Below are substitution energy and density of states near the Fermi level of 8 tungsten-doped crystals, all computed with r2SCAN in VASP.

| crystal | crystal structure | defect | substitution energy (eV) | DOS within 0.4 eV of the Fermi level (states/eV per atom) |
|---|---|---|---|---|
| Ti3PtSi4 | Pm | W-doped, cell of 32 atoms | 1.6 | 0.5 |
| NbMoN2 | P-6m2 | W-doped, cell of 36 atoms | 0.4 | 0.6 |
| ZrHfN2 | P-6m2 | W-doped, cell of 36 atoms | 3.6 | 0.3 |
| MoB2 | R-3m | W-doped, cell of 24 atoms | 0.3 | 0.3 |
| NbSi2 | P6_422 | W-doped, cell of 27 atoms | 0.9 | 0.3 |
| NbN | NiAs type | W-doped, cell of 36 atoms | 2.2 | 0.2 |
| ZrOs2 | P6_3/mmc | W-doped, cell of 36 atoms | 2.5 | 0.8 |
| TiS | WC type | W-doped, cell of 36 atoms | 3.1 | 0.3 |

The density of states near the Fermi level does not follow the substitution energy in any clear way. Of all entries, W-doped ZrOs2 has the highest density of states near the Fermi level (0.8 states/eV per atom) and W-doped NbN the lowest (0.2 states/eV per atom).

Each defect is neutral, and its energy refers to exchange of atoms with the pure elements.